## Gap between filled and empty levels, maximum atomic spin moment and distance to the site's neighbours for point defects in crystals that contain germanium

This page collects calculated gap between filled and empty levels, maximum atomic spin moment and distance to the site's neighbours for 11 point defects in crystals that contain germanium. The calculations used r2SCAN+D3(BJ) as implemented in the unnamed code.

```
crystal    crystal structure                      defect  gap between filled and empty levels (eV)  max. spin moment of an atom (μB)  mean distance to neighbours (Å)
MgGeN2                Pna2_1   B-doped, cell of 32 atoms                                       0.3                             0.326                           1.6139
Si2GeN4                 Imma   C-doped, cell of 28 atoms                                       0.1                             0.333                           1.9372
GeO2                P4_12_12  In-doped, cell of 24 atoms                                       1.1                             0.445                           2.0906
CaGe2O5                 Pbam  In-doped, cell of 32 atoms                                       0.0                             0.240                           2.1022
Hf3Ge3N8                Imm2   C-doped, cell of 28 atoms                                       0.6                             0.390                           2.1484
Cd2SiGeO6                 R3  Bi-doped, cell of 40 atoms                                       0.0                             0.137                           2.1877
MgGeO3                   R-3  Na-doped, cell of 40 atoms                                       0.0                             0.116                           2.2147
Mg2SiGeN4               P2_1  Bi-doped, cell of 32 atoms                                       0.7                             0.116                           2.4433
GeS2                P4_2/nmc  In-doped, cell of 54 atoms                                       0.0                             0.060                           2.4459
MgGeP2                 I-42d  Ag-doped, cell of 40 atoms                                       0.0                             0.122                           2.4819
GeSe2                  I-42d  Bi-doped, cell of 48 atoms                                       0.2                             0.137                           2.7192
```

At the two ends of the maximum atomic spin moment range are In-doped GeO2, with 0.445 μB, and In-doped GeS2, with 0.060 μB. Crystals with a larger distance to the site's neighbours mostly have a smaller maximum atomic spin moment.

Compare Bi-doped GeSe2 and Na-doped MgGeO3: the distance to the site's neighbours of Bi-doped GeSe2 is larger (2.7192 Å against 2.2147 Å), while its maximum atomic spin moment of 0.137 μB is larger than the 0.116 μB of Na-doped MgGeO3. Similar distances to the site's neighbours do not imply similar maximum atomic spin moments: C-doped Hf3Ge3N8 and Bi-doped Cd2SiGeO6 have distances to the site's neighbours of 2.1484 Å and 2.1877 Å but maximum atomic spin moments of 0.390 μB and 0.137 μB.